Crystals with the cubic Laves structure and their longitudinal speed of sound and lattice parameter a

For 11 crystals with the cubic Laves structure, the table gives the longitudinal speed of sound and lattice parameter a. The calculations used PET-OMat-S as implemented in UPET. The mean atomic mass is not a calculated result. It follows from the formula.

| crystal | mean atomic mass (u) | longitudinal speed of sound (km/s) | a (Å) |
|---|---|---|---|
| RbBi2 | 168 | 2.6 | 9.6983 |
| BaAl2 | 64 | 4.8 | 8.5403 |
| LaAl2 | 64 | 5.2 | 8.1532 |
| ZrCd2 | 105 | 4.2 | 8.0423 |
| MgAg2 | 80 | 3.6 | 7.8140 |
| CaPt2 | 143 | 4.0 | 7.7065 |
| CaIr2 | 142 | 4.4 | 7.5768 |
| ScIr2 | 143 | 4.9 | 7.4062 |
| NaNi2 | 47 | 5.2 | 6.9642 |
| NbCo2 | 70 | 6.2 | 6.7203 |
| TaCo2 | 100 | 5.3 | 6.7175 |

Where the lattice parameter a is larger, the longitudinal speed of sound is usually lower. Compare LaAl2 and CaIr2. The lattice parameter a is 8.1532 Å for LaAl2 and 7.5768 Å for CaIr2. The longitudinal speed of sound of LaAl2, 5.2 km/s, is nevertheless higher than that of CaIr2, 4.4 km/s.

BaAl2 and MgAg2 are also an exception. BaAl2 has the larger lattice parameter a (8.5403 Å against 7.8140 Å), yet its longitudinal speed of sound is higher (4.8 km/s against 3.6 km/s). The longitudinal speed of sound is highest for NbCo2 and lowest for RbBi2.